The following table gathers 8 crystals of space group R3. For each of them, the mean nearest-neighbour distance and Debye temperature were obtained by calculation with PET-OMat-S in UPET.

<table>
<tr><th>crystal</th><th>mean nearest-neighbour distance (Å)</th><th>elastic Debye temperature (K)</th></tr>
<tr><td>Al4CuPt3</td><td>2.581</td><td>320</td></tr>
<tr><td>Al5In4Ni6</td><td>2.489</td><td>412</td></tr>
<tr><td>Co3IrSi3Ge</td><td>2.352</td><td>442</td></tr>
<tr><td>CdFeCoSb2P6O24</td><td>1.614</td><td>480</td></tr>
<tr><td>TiCo2SnO6</td><td>1.991</td><td>483</td></tr>
<tr><td>Mn3SO6</td><td>1.833</td><td>539</td></tr>
<tr><td>InCo3O6</td><td>1.928</td><td>598</td></tr>
<tr><td>Al5GaN6</td><td>1.906</td><td>854</td></tr>
</table>

Of all the crystals in the table, Al5GaN6 has the highest Debye temperature, 854 K, and Al4CuPt3 the lowest, 320 K. As a broad tendency, the crystals with the larger mean nearest-neighbour distance are those with the lower Debye temperature, but the tendency admits exceptions. Exceptions exist, and InCo3O6 and CdFeCoSb2P6O24 provide one. Although InCo3O6 has the larger mean nearest-neighbour distance of the two, 1.928 Å against 1.614 Å, its Debye temperature of 598 K is higher than that of CdFeCoSb2P6O24, 480 K. A similar mean nearest-neighbour distance does not mean a similar Debye temperature, as InCo3O6 and Al5GaN6 show. Their mean nearest-neighbour distance is 1.928 Å and 1.906 Å, their Debye temperature 598 K and 854 K.

Calculations of this kind do not show whether all of these crystals can be made, and some of them exist only on paper.